In the table below, 8 vanadium-doped crystals that contain tellurium are listed together with their gap between filled and empty levels and maximum atomic spin moment, which were calculated with r2SCAN using the unnamed plane-wave code.

| crystal | crystal structure | defect | gap between filled and empty levels (eV) | max. spin moment of an atom (μB) |
|---|---|---|---|---|
| Cd2TeSe | P-4m2 | V-doped, cell of 32 atoms | 0.1 | 2.44 |
| CdTe | P3_121 | V-doped, cell of 24 atoms | 0.8 | 2.76 |
| HgTe | P3_221 | V-doped, cell of 24 atoms | 0.7 | 2.70 |
| CdCuAgSiTe4 | I-4 | V-doped, cell of 40 atoms | 0.1 | 1.72 |
| PbTe | rock salt | V-doped, cell of 32 atoms | 0.8 | 2.84 |
| GeTe | R3m | V-doped, cell of 32 atoms | 0.6 | 2.75 |
| ZnAg2GeTe4 | I-4 | V-doped, cell of 32 atoms | 0.0 | 1.72 |
| Ni3TeO6 | R3 | V-doped, cell of 40 atoms | 0.0 | 1.65 |

- Crystals with a larger gap between filled and empty levels mostly have a larger maximum atomic spin moment as well.
- V-doped HgTe and V-doped GeTe run against this tendency. Although V-doped HgTe has the larger gap between filled and empty levels (0.7 eV, compared with 0.6 eV for V-doped GeTe), its maximum atomic spin moment of 2.70 μB is smaller than the 2.75 μB of V-doped GeTe.
- The smallest maximum atomic spin moment is obtained for V-doped Ni3TeO6, with 1.65 μB, and the largest for V-doped PbTe, with 2.84 μB.